# Results for crystals that contain rubidium: band gaps

The band gaps shown here for 9 crystals that contain rubidium come from G0W0@PBE calculations run in ABINIT 10.8.3. Before these calculations, all structures had been relaxed with PBE. The mean atomic mass is taken from the formula rather than from the calculations.

| crystal | structure | mean atomic mass (u) | band gap (eV) |
|---|---|---|---|
| RbF | CsCl type | 52.23 | 9.141 |
| RbF | P6_3/mmc | 52.23 | 8.226 |
| RbF | zinc blende | 52.23 | 8.108 |
| Rb2S | antifluorite | 67.67 | 3.494 |
| RbBa2PCl2 | P-6m2 | 77.00 | 2.234 |
| RbBr | rock salt | 82.69 | 6.631 |
| Rb2Mg2BiSb | P4mm | 91.71 | 0.969 |
| RbAuSe | Cmcm | 120.47 | 2.948 |
| RbAu | CsCl type | 141.22 | 1.594 |

There is a general tendency here: the mean atomic mass is mostly lower where the band gap is larger. Not every pair fits. The band gap of RbBr is larger than that of Rb2S (6.631 eV against 3.494 eV), and still the mean atomic mass of RbBr is higher (82.69 u against 67.67 u). The band gap ranges from 0.969 eV for Rb2Mg2BiSb up to 9.141 eV for RbF (CsCl type). The 3 crystals that contain fluorine have a mean band gap of 8.492 eV, the others one of 2.978 eV.